**Crystals of space group C2, volume per atom and band gap**

The table holds 9 crystals of space group C2 with their volume per atom and band gap, all calculated with rSCAN using VASP.

```
crystal     volume per atom (Å³)  band gap (eV)
Ge2SnO6                    14.66          3.264
SiGeO4                     15.54          4.631
HfSi3Ge2N8                 10.90          2.514
SnSiO4                     17.61          3.206
Ta3NbN4                    10.85          0.611
Si2SnO6                    13.97          4.070
Hf2SnO6                    23.00          4.237
SiO2                       17.01          6.507
Si3Ge2SnN8                 11.00          2.811
```

I get the smallest volume per atom for Ta3NbN4 (10.85 Å³) and the largest volume per atom for Hf2SnO6 (23.00 Å³). Crystals with a larger band gap mostly have a larger volume per atom as well, though not in every case. SiGeO4 and SnSiO4 do not fit the trend: band gap 4.631 eV against 3.206 eV, yet volume per atom 15.54 Å³ against 17.61 Å³, so the volume per atom of SiGeO4 is smaller. I split the table: the 6 crystals that contain oxygen average 16.96 Å³ in volume per atom, the remaining ones 10.92 Å³.